Listed here are 7 crystals of space group Cmcm together with their volume per atom and net spin moment per atom outside the frozen 4f shells, as calculated in VASP at the PBE+U level. The mean atomic mass given for each crystal follows from its formula alone.

```
crystal	volume per atom (Å³)	mean atomic mass (u)	net moment per atom, without frozen 4f (μB)
Nd2EuIn2Tl3	29.4	160.40	0.0
SrSmNiO4	12.8	51.52	0.1
SrNdNiO4	13.0	50.65	0.1
Er3Ni2O7	11.6	60.93	0.2
EuTmCuS3	21.3	80.10	1.2
TbNi2O4	10.7	48.62	0.4
SmEu2InCo3	22.9	106.56	1.8
```

There is a broad tendency for the mean atomic mass and the volume per atom to rise together, with some exceptions. Er3Ni2O7 and SrNdNiO4 run against this trend. The mean atomic mass of Er3Ni2O7 is higher (60.93 u versus 50.65 u), while its volume per atom is smaller (11.6 Å³ versus 13.0 Å³). The largest volume per atom here belongs to Nd2EuIn2Tl3 (29.4 Å³), and the smallest to TbNi2O4 (10.7 Å³). Averaged over the 4 crystals that contain oxygen, the volume per atom is 12.0 Å³, compared with 24.5 Å³ for the others.